Table of electron affinity, minimum direct gap and ionisation energy for films that contain antimony

Values of electron affinity, minimum direct gap and ionisation energy are given for 12 films that contain antimony. They were obtained from HSE06 calculations run in the unnamed code. All calculations use structures previously relaxed with PBEsol.

| crystal | crystal structure | film | electron affinity (eV) | minimum direct gap (eV) | ionisation energy (eV) |
|---|---|---|---|---|---|
| GaSb(11-20) | wurtzite | 10.8 Å | 3.67 | 1.687 | 5.032 |
| AlIn2Sb2As(100) | Imm2 | 8.8 Å | 3.69 | 1.522 | 5.078 |
| AlGaInSb3(100) | Imm2 | 4.4 Å | 3.69 | 1.516 | 5.210 |
| Al2Ga3InSb6(10-10) | P31m | 19.7 Å | 3.73 | 1.220 | 4.933 |
| AlIn4Sb2P3(010) | Cm | 8.5 Å | 3.73 | 1.682 | 5.411 |
| ScGe2SbTe5(010) | Cm | 11.9 Å | 3.77 | 1.198 | 4.939 |
| HfTiCo2Sb2(11-20) | R3m | 6.3 Å | 3.78 | 0.522 | 4.299 |
| In5Sb2As3(110) | – | 11 Å, Sb at the surface | 3.83 | 1.047 | 4.823 |
| AlGa2SbAs2(11-20) | P3m1 | 8.2 Å | 3.90 | 1.831 | 5.293 |
| AlInSbAs(11-20) | P3m1 | 6.5 Å | 4.22 | 1.629 | 5.457 |
| Al2SbP(11-20) | R3m | 14.4 Å | 4.34 | 1.448 | 5.199 |
| Al2GaSb3(11-20) | P3m1 | 6.5 Å | 4.75 | 0.782 | 5.150 |

Crystals with a higher ionisation energy tend to have a larger minimum direct gap. Counter to this, AlGaInSb3(100) combines a higher ionisation energy than GaSb(11-20) (5.210 eV against 5.032 eV) with a smaller minimum direct gap (1.516 eV against 1.687 eV).